Calculations with PET-MAD-S 1.6 in UPET 0.3.1 supplied the mean nearest-neighbour distance and formation energy of the 11 crystals that contain selenium shown in the table. Mean atomic masses in the table follow from the formulas and are not outputs of the calculations.

| crystal | structure | mean nearest-neighbour distance (Å) | mean atomic mass (u) | formation energy (eV/atom) |
|---|---|---|---|---|
| Li2GeSe2S | Cc | 2.3688 | 46.1 | -0.941 |
| ZnBeSe2 | P3m1 | 2.2924 | 58.1 | -0.865 |
| Zn7Se3S4 | R3m | 2.3634 | 58.8 | -0.948 |
| GaCuSe2 | I-42d | 2.4171 | 72.8 | -0.578 |
| Mg2InAgSe4 | I-42m | 2.5886 | 73.4 | -0.994 |
| Ga6SbPSe4 | C2/m | 2.6279 | 73.9 | -0.291 |
| GaSe | NiAs type | 2.7482 | 74.3 | -0.302 |
| ZnCu2GeTeSe3 | P1 | 2.4326 | 78.7 | -0.380 |
| Cd6TeSe5 | Cm | 2.6693 | 99.7 | -0.726 |
| CdHgSeS | R3m | 2.5960 | 106.0 | -0.518 |
| Hg2SeS | P3m1 | 2.5997 | 128.1 | -0.235 |

Of all entries, the highest formation energy belongs to Hg2SeS (-0.235 eV/atom) and the lowest formation energy to Mg2InAgSe4 (-0.994 eV/atom). Where the formation energy is higher, the mean atomic mass is usually higher too.

Take ZnBeSe2 and Mg2InAgSe4. The formation energy of ZnBeSe2 is higher, -0.865 eV/atom against -0.994 eV/atom, but its mean atomic mass, 58.1 u, is lower than that of Mg2InAgSe4, 73.4 u. Averaged over the 3 crystals that contain gallium, the formation energy is -0.390 eV/atom, compared with -0.701 eV/atom for the remaining entries.